### Calculated change in volume per atom and distance to the site's neighbours of point defects in crystals that contain molybdenum

This table lists the change in volume per atom and distance to the site's neighbours of 10 point defects in crystals that contain molybdenum. All values were calculated with PBE in CP2K.

| crystal | crystal structure | defect | change in volume (%) | mean distance to neighbours (Å) |
|---|---|---|---|---|
| MoSiC2 | P6_3mc | 25% Ta | 1.23 | 2.07 |
| Cr2Mo2CN3 | P3m1 | 25% W | 0.08 | 2.15 |
| WMoC2 | Pmm2 | 25% P | 10.18 | 2.33 |
| TiMo3N4 | P-6m2 | 25% S | 10.53 | 2.45 |
| TaW2MoP4 | Pmm2 | 12.5% Nb | 0.58 | 2.51 |
| WMo2Si6 | C222 | 16.7% Al | 1.98 | 2.66 |
| TaCo2Mo | Cmmm | 25% Pd | 4.64 | 2.72 |
| Mo | bcc | 6.25% Pb | 3.16 | 2.85 |
| TaMo5 | Cmmm | 20% Pb | 8.81 | 2.91 |
| ScTaMo4 | F-43m | Hf-doped, cell of 24 atoms | -0.01 | 3.15 |

Which crystal has the largest change in volume per atom? It is TiMo3N4 with 25% S, at 10.53 %. The smallest belongs to Hf-doped ScTaMo4, at -0.01 %. Now compare change in volume per atom and distance to the site's neighbours. In this table there is no clear relation between them.